Calculated formation energy and Fermi velocity across crystals that contain indium

The table below lists the formation energy and Fermi velocity of 7 crystals that contain indium, all calculated with LDA in GPAW.

```
crystal      structure  formation energy (eV/atom)  mean Fermi velocity (×10⁵ m/s)
InAuPdSn          P3m1                       −0.40                           8.242
LiIn2Ir        Heusler                       −0.36                           9.184
MgIn3       Cu3Au type                       −0.07                          13.061
InAg3       Cu3Au type                       −0.06                          12.515
InIrBi    half-Heusler                       −0.05                           6.976
InCuTe2         P4/mmm                       −0.02                           7.448
InCuGe    half-Heusler                        0.23                           9.461
```

At the top end of the formation energy range sits InCuGe with 0.23 eV/atom, and at the bottom end sits InAuPdSn with −0.40 eV/atom. No clear pattern connects Fermi velocity with formation energy across the table.